**A table of lattice parameter a and density for crystals of space group I4/mmm that contain arsenic**

Calculations with optB86b-vdW, carried out in VASP, give the lattice parameter a and density of the 6 crystals of space group I4/mmm that contain arsenic listed below.

| crystal | a (Å) | density (g/cm³) |
|---|---|---|
| BaRh2As2 | 4.05 | 7.756 |
| BaZn2As2 | 4.12 | 6.083 |
| BaNi2As2 | 4.12 | 6.794 |
| BaRu2As2 | 4.18 | 7.691 |
| BaPd2As2 | 4.50 | 7.841 |
| BaAg2As2 | 4.53 | 7.178 |

Of all the entries, BaAg2As2 reaches the largest lattice parameter a and BaRh2As2 the smallest lattice parameter a, at 4.53 Å and 4.05 Å respectively. Comparing lattice parameter a with density across the table reveals no clear pattern.